The table below summarises the minimum direct gap, surface energy, mean nearest-neighbour distance and electron affinity of 10 films with (100) faces. All values were obtained from r2SCAN calculations performed in the unnamed code.

| crystal | crystal structure | film | minimum direct gap (eV) | surface energy (J/m²) | mean nearest-neighbour distance (Å) | electron affinity (eV) |
|---|---|---|---|---|---|---|
| YSc4N5(100) | C2/m | 18.8 Å | 0.6 | 3.123 | 2.168 | 3.334 |
| In2BAs3(100) | Imm2 | 5.9 Å | 0.7 | 0.536 | 2.261 | 4.445 |
| GaInAg2Se4(100) | I-4 | 9.0 Å | 1.1 | 0.622 | 2.447 | 4.933 |
| Ag2GeTeS2(100) | Imm2 | 6.2 Å | 1.1 | 0.325 | 2.351 | 4.475 |
| SiC(100) | C2/m | 10.0 Å | 1.4 | 1.326 | 1.723 | 3.376 |
| Y2ScInN4(100) | I-4m2 | 12.0 Å | 1.6 | 1.058 | 2.285 | 2.166 |
| SrCu2SiS4(100) | I-42m | 15.3 Å | 1.7 | 0.435 | 2.280 | 3.182 |
| MgZn2Te3(100) | Imm2 | 6.5 Å | 2.5 | 0.351 | 2.627 | 3.428 |
| TaZn2N3(100) | Cmc2_1 | 9.7 Å | 2.8 | 1.117 | 1.931 | 3.218 |
| Sr2TiO4(100) | I4/mmm | 7.7 Å | 3.1 | 1.110 | 2.077 | 1.397 |

The surface energy and the mean nearest-neighbour distance broadly move in opposite directions: where the former is higher, the latter is usually smaller. YSc4N5(100) and TaZn2N3(100) run counter to this tendency. The surface energy of YSc4N5(100) (3.123 J/m²) exceeds that of TaZn2N3(100) (1.117 J/m²), whereas the mean nearest-neighbour distance of YSc4N5(100) (2.168 Å) is larger than that of TaZn2N3(100) (1.931 Å). Of the crystals considered, MgZn2Te3(100) has the largest mean nearest-neighbour distance, at 2.627 Å, whereas SiC(100) has the smallest, at 1.723 Å.